This table gives the ionisation energy, band gap and electron affinity for 12 films that contain antimony. The values come from calculations with HSEsol, done in VASP. All structures had first been relaxed with PBE.

| crystal | crystal structure | film | ionisation energy (eV) | band gap (eV) | electron affinity (eV) |
|---|---|---|---|---|---|
| AlGaSbAs(11-20) | P3m1 | 4.2 Å | 5.8 | 2.27 | 3.6 |
| In3SbAsP(11-20) | P3m1 | 4.4 Å | 5.6 | 2.03 | 3.5 |
| GaIn2SbAs2(11-20) | P3m1 | 4.4 Å | 5.5 | 1.90 | 3.6 |
| Al3InSb2P2(010) | Cm | 8.4 Å | 5.7 | 1.71 | 4.0 |
| B2SbAs(11-20) | P3m1 | 7.1 Å | 5.4 | 1.42 | 4.0 |
| In2SbAs(100) | Pmn2_1 | 9.1 Å | 5.2 | 1.27 | 3.9 |
| InSb(110) | zinc blende | 11.7 Å | 5.0 | 1.02 | 4.0 |
| BSb(110) | zinc blende | 7.5 Å | 5.3 | 0.90 | 4.4 |
| GaInSbAs(100) | Pmm2 | 19.7 Å | 5.0 | 0.73 | 4.3 |
| Lu2Sc2BiSb2P(11-20) | – | 9 Å, P at the surface | 4.4 | 0.64 | 3.8 |
| Lu2Sc2BiSb2As(11-20) | – | 9 Å, As at the surface | 4.4 | 0.55 | 3.8 |
| BiSb(010) | P2_1/m | 6.7 Å | 4.8 | 0.45 | 4.4 |

The band gap is largest for AlGaSbAs(11-20), with 2.27 eV. It is smallest for BiSb(010), with 0.45 eV. Most crystals with a larger band gap also have a higher ionisation energy. The rule is not strict.

The tendency fails for Lu2Sc2BiSb2P(11-20) and BiSb(010). Of the two, Lu2Sc2BiSb2P(11-20) has the larger band gap, with 0.64 eV against 0.45 eV. But the ionisation energy of Lu2Sc2BiSb2P(11-20) is lower: 4.4 eV against 4.8 eV. If only the 3 crystals that contain bismuth are counted, the mean band gap is 0.55 eV. The other crystals give a mean of 1.47 eV.